I have now computed band gaps for 9 crystals with the wurtzite structure with PBE0@PBE, running GPAW 26.7.0, and the results are collected in the following table. For the structures I used geometries previously relaxed with r2SCAN. I list the mean atomic mass for reference. It comes from the chemical formula, not from the calculations.

```
crystal  band gap (eV)  mean atomic mass (u)
AlN                6.2                  20.5
MgS                5.2                  28.2
MgSe               4.3                  51.6
AlP                3.3                  29.0
AlAs               3.0                  51.0
GaP                2.9                  50.3
CdTe               2.1                 120.0
InP                2.0                  72.9
GaAs               1.9                  72.3
```

Of the crystals in the table, AlN has the largest band gap (6.2 eV) and GaAs the smallest band gap (1.9 eV). As far as I can see, the mean atomic mass tends to run against the band gap: where the band gap is larger, the mean atomic mass is usually lower. The trend does not hold for MgSe and GaP. Although the band gap of MgSe is larger (4.3 eV compared with 2.9 eV), its mean atomic mass of 51.6 u is higher than the 50.3 u of GaP. Down the group, the band gap goes down at every step: AlP 3.3 eV, GaP 2.9 eV, InP 2.0 eV.